# Crystals that contain mercury: minimum direct gaps

The table below gives the minimum direct gaps of 10 crystals that contain mercury, calculated with HSE06 in the unnamed code. The crystal structures had been relaxed with PBE before these calculations. The column for mean atomic mass needs no calculation, since the formula determines it.

```
crystal,mean atomic mass (u),minimum direct gap (eV)
Zn7HgSe2S6 (Cm),63.0,2.27
Hg2SnF6 (P-31m),70.4,1.99
ZnHgO2 (P3m1),74.5,0.36
Cd3HgO4 (C2/m),75.2,1.38
Cd7HgSe2S6 (Cm),83.6,1.57
CdHgS2 (Pmn2_1),94.3,1.18
CdHgTeS (P-4m2),118.2,0.50
HgZnTe2 (R3m),130.3,0.68
HgSe (P3_221),139.8,1.99
ZnHg2Te3 (C2),141.6,1.47
```

At 2.27 eV, the minimum direct gap of Zn7HgSe2S6 is the largest in the set. At the other end is ZnHgO2, with 0.36 eV. The mean atomic mass does not follow the minimum direct gap in any clear way across this set. Taking only the 3 crystals that contain selenium, the minimum direct gap averages 1.94 eV. The remaining crystals average 1.08 eV.